## Density, volume per atom and formation energy of crystals that contain niobium

This file holds density, volume per atom and formation energy for 11 crystals that contain niobium. The values come from LDA calculations run in GPAW 26.7.0. The mean atomic mass is not a calculated result. It follows from the formula. The volumes here come from LDA. They are usually slightly smaller than measured, and the densities slightly higher.

```
crystal     structure  density (g/cm³)  volume per atom (Å³)  mean atomic mass (u)  formation energy (eV/atom)
NbAlO4           Cmmm             5.08                10.015                 30.65                       −3.17
KScNb2O6        I-42m             5.27                11.530                 36.59                       −2.95
TaNbO5             Pm             6.31                13.307                 50.55                       −3.11
TaNbVC3          P3m1             9.93                10.053                 60.14                       −0.59
NbGe2B           P3m1             6.38                16.212                 62.24                        0.23
NbCo2     cubic Laves             9.77                11.937                 70.26                       −0.25
NbW2C2N          P3m1            13.52                10.209                 83.10                       −0.63
NbSe2        P6_3/mmc             6.96                19.955                 83.62                       −0.92
Nb4WSi         P4/mcc             9.69                16.666                 97.26                       −0.05
NbTe2        P6_3/mmc             7.93                24.289                116.04                       −0.49
NbW3       Cu3Au type            16.63                16.087                161.11                        0.50
```

Sorting by density roughly sorts by mean atomic mass too. Crystals with a higher density mostly have a higher mean atomic mass. One exception is TaNbVC3. It has a higher density than NbSe2 (9.93 g/cm³ against 6.96 g/cm³), but its mean atomic mass is lower (60.14 u against 83.62 u). NbSe2 has heavier atoms than TaNbVC3, but a lower density. The atoms in NbSe2 are spread over more space: 19.955 Å³ per atom, compared with 10.053 Å³. That accounts for the difference. NbW2C2N and NbTe2 are another exception. NbW2C2N has the higher density (13.52 g/cm³ against 7.93 g/cm³), but its mean atomic mass is lower: 83.10 u against 116.04 u. The atoms of NbTe2 are heavier than those of NbW2C2N. Yet NbTe2 is the less dense one. The reason is volume. Each atom in NbTe2 takes up 24.289 Å³, against 10.209 Å³ in NbW2C2N. For the 3 crystals that contain tungsten, the density averages 13.28 g/cm³. For the remaining crystals it averages 7.20 g/cm³.